# Point defects in crystals that contain sulfur, calculated distance to the site's neighbours and change in volume per atom

Listed: distance to the site's neighbours and change in volume per atom of 11 point defects in crystals that contain sulfur. All values were calculated with optB88-vdW in SIESTA 5.4.2.

```
crystal   crystal structure                                                               defect  mean distance to neighbours (Å)  change in volume (%)
Sn4Se3S5               P3m1                                                               25% Bi                             2.89                 1.971
MoTeS                 P-3m1                    12.5% I, −0.8% biaxial strain in the (0001) plane                             2.84                 0.236
ScS               rock salt                                                             12.5% Se                             2.77                 2.154
CdZnS2                 P3m1                                                               25% Sb                             2.74                 0.552
Hg2TeS                P-4m2  As-doped, −0.5% biaxial strain in the (001) plane, cell of 32 atoms                             2.62                 0.379
SnS2                 P6_3mc                                                               25% Hf                             2.58                -1.151
MgZnCdS3               P3m1                                           Hg-doped, cell of 36 atoms                             2.55                 0.050
MgZn3S4                P3m1                                                               25% As                             2.52                 3.384
ZrTiS4                P-3m1                                                              3.12% P                             2.48                -0.710
CdHgS2                  R3m                                           Zn-doped, cell of 28 atoms                             2.36                -1.937
CuS2                   Pa-3                                                             12.5% Se                             2.25                 2.798
```

Of all entries, the change in volume per atom is largest for MgZn3S4 with 25% As, at 3.384 %, and smallest for Zn-doped CdHgS2, at -1.937 %. The change in volume per atom is of no clear help in judging the distance to the site's neighbours for these crystals. Mean change in volume per atom: -0.445 % for the 3 crystals that contain cadmium, 1.133 % for all others.